## Crystals of four elements: calculated maximum atomic spin moment and formation energy

The maximum atomic spin moment and formation energy reported here for 6 crystals of four elements are calculated values. I obtained them with PBE, as implemented in ABINIT, and list them in the table. I obtained the mean atomic mass from the chemical formula alone, not from the calculations.

<table>
<tr><th>crystal</th><th>structure</th><th>mean atomic mass (u)</th><th>max. spin moment of an atom (μB)</th><th>formation energy (eV/atom)</th></tr>
<tr><td>LiMnC2O6</td><td>R32</td><td>18.19</td><td>3.734</td><td>-1.51</td></tr>
<tr><td>NaNb2FeO6</td><td>P4/mmm</td><td>36.06</td><td>3.146</td><td>-1.99</td></tr>
<tr><td>K6CrRhF12</td><td>R-3m</td><td>30.87</td><td>2.699</td><td>-2.57</td></tr>
<tr><td>Li2MgMn3O8</td><td>R-3m</td><td>23.64</td><td>2.743</td><td>-2.02</td></tr>
<tr><td>TaFePb2Se6</td><td>Fm-3m</td><td>112.50</td><td>3.140</td><td>-0.19</td></tr>
<tr><td>K6CrIrF12</td><td>R-3m</td><td>35.34</td><td>2.699</td><td>-2.52</td></tr>
</table>

At -0.19 eV/atom, the formation energy of TaFePb2Se6 is the highest in the table. The lowest formation energy, -2.57 eV/atom, belongs to K6CrRhF12. On the whole, the maximum atomic spin moment rises with the formation energy: where the formation energy is higher, the maximum atomic spin moment is mostly larger too. This does not hold for TaFePb2Se6 and LiMnC2O6. Although TaFePb2Se6 has the higher formation energy (-0.19 eV/atom against -1.51 eV/atom), its maximum atomic spin moment (3.140 μB) is smaller than that of LiMnC2O6 (3.734 μB).